For 18 crystals that contain zinc, the band gap, formation energy, shear modulus and Poisson's ratio were computed with PBEsol using the unnamed plane-wave code, and the results are collected in the following table.

```
crystal         structure  band gap (eV)  formation energy (eV/atom)  shear modulus (GPa)  Poisson's ratio
Li2ZnSiS4          Pmn2_1            2.8                      -1.036                 19.4            0.320
Mg3Zn2O5             C2/m            2.7                      -2.210                 96.5            0.259
Mg3Zn2CdSe6          P31m            1.5                      -0.916                 17.6            0.351
MgZnCd2S4            P3m1            1.5                      -0.864                 19.7            0.358
CaMg2ZnCd2Se6          Cm            1.5                      -0.968                 11.4            0.389
ZnAlGaSiAs4           I-4            1.1                      -0.270                 42.6            0.255
Zn2SiGeP4             I-4            1.0                      -0.267                 53.1            0.248
Zn5HgSe2S4           P3m1            0.8                      -0.656                 28.1            0.322
ZnCd3HgS5              Cm            0.7                      -0.582                 19.6            0.360
Mg2ZnCd3O6             Cm            0.4                      -1.593                 27.0            0.388
ZnAg2SnS4          Pmn2_1            0.3                      -0.396                 18.9            0.367
HfZn3Al2Ga           C2/m            0.0                      -0.158                 53.1            0.251
Zn3GaN4             P-43m            0.0                       0.265                 42.9            0.374
ZnHgSe2            Pmn2_1            0.0                      -0.424                 19.9            0.343
V2Zn5Pt              C222            0.0                      -0.052                 31.5            0.387
Sc3ZnO              Pm-3m            0.0                      -1.478                 82.1            0.202
Zn3Pt               P-6m2            0.0                      -0.201                 45.0            0.343
MnZn3          Cu3Au type            0.0                      -0.012                 60.9            0.253
```

The shear moduli roughly run against the Poisson's ratios, with the lower shear moduli found mostly among the crystals of higher Poisson's ratio. This does not hold for Zn3GaN4 compared with Li2ZnSiS4. With a higher Poisson's ratio, 0.374 versus 0.320, Zn3GaN4 nonetheless has a higher shear modulus, 42.9 GPa versus 19.4 GPa.